### Calculated values: electron mean free path at 300 K and volume per atom of crystals that contain molybdenum

For 9 crystals that contain molybdenum, the electron mean free path at 300 K and volume per atom given below were calculated with PBEsol using the unnamed plane-wave code.

| crystal | structure | electron mean free path at 300 K (nm) | volume per atom (Å³) |
|---|---|---|---|
| TiMo3CN3 | P3m1 | 2.2 | 9.8 |
| Mo2Si | P-62m | 2.7 | 14.3 |
| Ti3Cu2Mo | P-3m1 | 2.6 | 14.4 |
| Ti3MoSi2 | P-3m1 | 2.3 | 14.5 |
| Ti3MoGe2 | P-3m1 | 2.3 | 15.0 |
| W3Mo | Fm-3m | 14.9 | 15.6 |
| Nb2Mo | I4/mmm | 8.0 | 16.7 |
| Ta3Mo | Fm-3m | 5.7 | 16.9 |
| Al4CuMo | I4/mmm | 24.0 | 17.3 |

The electron mean free path at 300 K is longest for Al4CuMo, with 24.0 nm, and shortest for TiMo3CN3, with 2.2 nm. Crystals with a larger volume per atom generally have a longer electron mean free path at 300 K as well. Ti3MoGe2 has a larger volume per atom than Mo2Si (15.0 Å³ against 14.3 Å³), yet its electron mean free path at 300 K is shorter, at 2.3 nm against 2.7 nm. The tendency is also broken by Ta3Mo and W3Mo, since the larger volume per atom belongs to Ta3Mo (16.9 Å³, against 15.6 Å³ for W3Mo) while Ta3Mo has the shorter electron mean free path at 300 K (5.7 nm, against 14.9 nm). A mean electron mean free path at 300 K of 2.4 nm applies to the 4 crystals that contain titanium, while the rest average 11.1 nm.